**Results for crystals of space group Amm2 that contain platinum: maximum atomic spin moment and formation energy**

The values in this table come from PBEsol calculations in VASP 6.6.1 and cover the maximum atomic spin moment and formation energy of 9 crystals of space group Amm2 that contain platinum.

| crystal | max. spin moment of an atom (μB) | formation energy (eV/atom) |
|---|---|---|
| Mn2Cu4PtSnS8 | 3.4 | −0.34 |
| Fe2Ni2Pd3Pt | 3.1 | −0.08 |
| Fe3Co5Pt8 | 2.9 | −0.12 |
| Al3CoNiPt | 0.6 | −0.73 |
| Co2Ni2PdPt3 | 1.9 | −0.05 |
| Fe2Co2NiPt | 2.7 | −0.06 |
| Fe3Ni5Pt8 | 3.0 | −0.14 |
| Mn2Fe5Pt | 2.4 | 0.07 |
| Co2PdPt3Si3 | 1.0 | −0.50 |

In this table, the maximum atomic spin moment and the formation energy show no clear relation. Averaged over the 5 crystals that contain iron, the formation energy is −0.07 eV/atom, compared with −0.41 eV/atom for the rest. Al3CoNiPt marks the lower end of the formation energy values with −0.73 eV/atom, and Mn2Fe5Pt the upper end with 0.07 eV/atom.